Crystals of the CsCl type: calculated net spin moment per atom, degree of spin polarisation near the Fermi level and volume per atom

Here we gather the calculated net spin moment per atom, degree of spin polarisation near the Fermi level and volume per atom of 9 crystals of the CsCl type. Every value was obtained with PW91 using GPAW 26.7.0.

```
crystal  net moment per atom (μB)  degree of spin polarisation (%)  volume per atom (Å³)
FeCo                         2.25                             55.9                11.556
MnZn                         1.41                             35.7                13.317
CoPt                         1.15                             85.9                13.750
TiAu                         0.50                             25.2                17.573
TiCu                         0.44                              4.0                14.673
TiCo                         0.39                             31.6                13.240
HfCo                         0.39                              1.6                15.834
CoGe                         0.37                             37.0                12.594
CoSi                         0.31                             57.4                10.922
```

Crystals with a higher degree of spin polarisation near the Fermi level tend to have a smaller volume per atom, although this is a tendency rather than a strict rule. A counterexample is provided by CoPt, whose degree of spin polarisation near the Fermi level of 85.9 % is higher than the 37.0 % of CoGe, while its volume per atom (13.750 Å³) is nevertheless larger than the 12.594 Å³ of CoGe. The two ends of the table in volume per atom are TiAu, with 17.573 Å³, and CoSi, with 10.922 Å³, the former having the largest volume per atom and the latter the smallest volume per atom. Averaged over the 6 crystals that contain cobalt, the volume per atom comes to 12.983 Å³. The remaining crystals give a mean of 15.188 Å³.